# Calculated values of formation energy, mean nearest-neighbour distance and density across crystals that contain silicon

We compute the formation energy, mean nearest-neighbour distance and density of 12 crystals that contain silicon with revPBE, using GPAW 26.7.0, and collect the results in the table below.

```json
[
  {"crystal": "Si3GeC2", "structure": "I-4m2", "formation energy (eV/atom)": 0.20, "mean nearest-neighbour distance (Å)": 2.02, "density (g/cm³)": 3.665},
  {"crystal": "Si2GeC", "structure": "R3m", "formation energy (eV/atom)": 0.38, "mean nearest-neighbour distance (Å)": 2.06, "density (g/cm³)": 3.716},
  {"crystal": "Si2Ge2SnC", "structure": "P3m1", "formation energy (eV/atom)": 0.27, "mean nearest-neighbour distance (Å)": 2.22, "density (g/cm³)": 4.499},
  {"crystal": "Co2NiSi6", "structure": "I4/mmm", "formation energy (eV/atom)": -0.41, "mean nearest-neighbour distance (Å)": 2.33, "density (g/cm³)": 4.832},
  {"crystal": "CoNi2Si6", "structure": "I4/mmm", "formation energy (eV/atom)": -0.38, "mean nearest-neighbour distance (Å)": 2.34, "density (g/cm³)": 4.764},
  {"crystal": "CoSi", "structure": "CsCl type", "formation energy (eV/atom)": -0.35, "mean nearest-neighbour distance (Å)": 2.43, "density (g/cm³)": 6.537},
  {"crystal": "NiMoSi", "structure": "half-Heusler", "formation energy (eV/atom)": 0.02, "mean nearest-neighbour distance (Å)": 2.44, "density (g/cm³)": 6.801},
  {"crystal": "NiPtSi", "structure": "half-Heusler", "formation energy (eV/atom)": -0.17, "mean nearest-neighbour distance (Å)": 2.44, "density (g/cm³)": 10.411},
  {"crystal": "Si5Ge6Sn", "structure": "P-4m2", "formation energy (eV/atom)": 0.06, "mean nearest-neighbour distance (Å)": 2.47, "density (g/cm³)": 4.071},
  {"crystal": "HfPtRuSi2", "structure": "I-4m2", "formation energy (eV/atom)": -0.74, "mean nearest-neighbour distance (Å)": 2.49, "density (g/cm³)": 11.105},
  {"crystal": "MoSi2", "structure": "I4/mmm", "formation energy (eV/atom)": -0.46, "mean nearest-neighbour distance (Å)": 2.62, "density (g/cm³)": 6.128},
  {"crystal": "HfWSi", "structure": "I4mm", "formation energy (eV/atom)": -0.20, "mean nearest-neighbour distance (Å)": 2.72, "density (g/cm³)": 12.601}
]
```

With 2.72 Å, HfWSi reaches the largest mean nearest-neighbour distance of the set. Si3GeC2 marks the other end with 2.02 Å. The density and the mean nearest-neighbour distance follow a common trend: where the density is higher, the mean nearest-neighbour distance is usually larger too. One exception is Co2NiSi6: its density is higher than that of Si5Ge6Sn (4.832 g/cm³ against 4.071 g/cm³), yet its mean nearest-neighbour distance is smaller (2.33 Å against 2.47 Å).

revPBE usually gives volumes slightly larger than measured, and so densities slightly too low.